**Crystals of space group R-3m: band gaps**

Below you'll find band gaps of 14 crystals of space group R-3m, as calculated with GLLB-SC in GPAW. Before these runs, all structures were relaxed with HSE06. Mean atomic mass in the table comes from the formula, not from the calculations.

\begin{tabular}{lrr}
\hline
crystal & mean atomic mass (u) & band gap (eV) \\
\hline
ScCuSe2 & 67 & 2.293 \\
InAgO2 & 64 & 1.370 \\
HgCN2 & 60 & 1.715 \\
GaAgO2 & 52 & 1.595 \\
SrZrN2 & 52 & 1.736 \\
BaSnF6 & 46 & 9.364 \\
ScCuS2 & 43 & 2.872 \\
GaCuO2 & 41 & 2.093 \\
BaGeF6 & 40 & 10.242 \\
CdCN2 & 38 & 3.986 \\
CuScO2 & 35 & 4.374 \\
BaSiF6 & 35 & 13.195 \\
ZnCN2 & 26 & 3.639 \\
MgCN2 & 16 & 6.348 \\
\hline
\end{tabular}

BaSiF6 has the largest band gap here (13.195 eV), and InAgO2 the smallest (1.370 eV). In general, a larger band gap goes with a lower mean atomic mass in this table.

Compare BaSnF6 with ZnCN2: BaSnF6 has the larger band gap, 9.364 eV against 3.639 eV, while its mean atomic mass of 46 u is higher than the 26 u of ZnCN2. ScCuSe2 and GaAgO2 break the pattern as well. The band gap of ScCuSe2 is larger, at 2.293 eV compared with 1.595 eV, but its mean atomic mass (67 u) is higher than that of GaAgO2 (52 u). Mean band gap: 10.934 eV for the 3 crystals that contain barium, 2.911 eV for all the others.